## Table of distance to the site's neighbours, gap between filled and empty levels and substitution energy for tin-doped crystals that contain tellurium

This entry collects distance to the site's neighbours, gap between filled and empty levels and substitution energy of 10 tin-doped crystals that contain tellurium, each obtained with r2SCAN in the unnamed plane-wave code.

\begin{tabular}{lrrrrr}
\hline
crystal & crystal structure & defect & mean distance to neighbours (Å) & gap between filled and empty levels (eV) & substitution energy (eV) \\
\hline
Bi2TeO2 & I4/mmm & Sn-doped, cell of 25 atoms & 2.300 & 0.00 & 0.173 \\
GaTeCl & – & Sn-doped, sheet, cell of 36 atoms & 2.397 & 0.61 & 1.397 \\
Ga2Ag2TeS3 & C2 & Sn-doped, cell of 32 atoms & 2.653 & 0.00 & 1.710 \\
AlAgTe2 & I-42d & Sn-doped, cell of 32 atoms & 2.675 & 0.59 & 2.280 \\
SiTe2 & – & Sn-doped, sheet, cell of 24 atoms & 2.766 & 1.54 & -0.086 \\
GaCd2AgTe4 & I-42m & Sn-doped, cell of 32 atoms & 2.910 & 0.00 & 1.170 \\
ZnTe & zinc blende & Sn-doped, cell of 32 atoms & 3.024 & 0.84 & 1.934 \\
HgTe & zinc blende & Sn-doped, cell of 32 atoms & 3.045 & 0.21 & 0.718 \\
Sc2Ge2Te4Se & Cm & Sn-doped, cell of 36 atoms & 3.093 & 0.00 & 3.178 \\
Pb2Bi2Te5 & Cm & Sn-doped, cell of 36 atoms & 3.146 & 0.00 & 0.285 \\
\hline
\end{tabular}

No clear link between distance to the site's neighbours and gap between filled and empty levels appears among these crystals. The distance to the site's neighbours barely separates Sn-doped ZnTe (3.024 Å) from Sn-doped HgTe (3.045 Å). The gap between filled and empty levels does: 0.84 eV against 0.21 eV. Only neutral defects are considered. The pure elements serve as the source and sink for added or removed atoms.